Calculations with VASP at the r2SCAN+rVV10 level yielded the ionisation energy, minimum direct gap and electron affinity reported below for 14 films that contain lithium. The crystal structures used in these calculations had previously been relaxed at the PBEsol level.

| crystal | crystal structure | film | ionisation energy (eV) | minimum direct gap (eV) | electron affinity (eV) |
|---|---|---|---|---|---|
| LiBr(10-10) | wurtzite | 14.3 Å | 7.42 | 5.62 | 1.794 |
| LiHC2O2(010) | P-1 | 9.4 Å | 6.63 | 3.44 | 3.235 |
| Li2SnO3(100) | Cmc2_1 | 15.1 Å | 6.54 | 2.75 | 3.792 |
| LiGaS2(11-20) | – | 8 Å, S at the surface | 6.37 | 2.57 | 3.801 |
| Li2Ga2SeS3(11-20) | – | 8 Å, Se at the surface | 6.29 | 2.40 | 3.890 |
| LiI(001) | – | 15 Å, Li at the surface | 6.26 | 5.09 | 1.206 |
| Li2AlGaO4(010) | C2/m | 7.1 Å | 6.10 | 3.18 | 2.924 |
| Li2Ga2TeS3(11-20) | – | 8 Å, Te at the surface | 6.05 | 2.09 | 3.967 |
| Li2Ga2S3O(11-20) | – | 8 Å, O at the surface | 6.02 | 2.71 | 3.316 |
| LiAgCl2(001) | – | 11 Å, Li at the surface | 5.50 | 3.89 | 2.932 |
| Na2LiN3O6(010) | Imm2 | 10.3 Å | 5.48 | 2.89 | 2.709 |
| Li3Ag2I5(001) | – | 15 Å, Ag at the surface | 5.19 | 3.06 | 3.861 |
| LiSbTe2(11-20) | P-3m1 | 8.5 Å | 4.83 | 0.75 | 4.134 |
| LiMgN(101) | P4_2/mmc | 11.5 Å | 3.36 | 1.55 | 1.810 |

- In general, a larger electron affinity goes along with a smaller minimum direct gap in this set.
- This trend does not hold for every pair, however. Of Li3Ag2I5(001) and LiMgN(101), Li3Ag2I5(001) has the larger electron affinity (3.861 eV against 1.810 eV), yet its minimum direct gap (3.06 eV) is larger than that of LiMgN(101) (1.55 eV).
- While the electron affinity hardly differs between LiBr(10-10) (1.794 eV) and LiMgN(101) (1.810 eV), the minimum direct gap does, being 5.62 eV for the former and 1.55 eV for the latter.
- The largest minimum direct gap in the table is found for LiBr(10-10), at 5.62 eV, and the smallest for LiSbTe2(11-20), at 0.75 eV.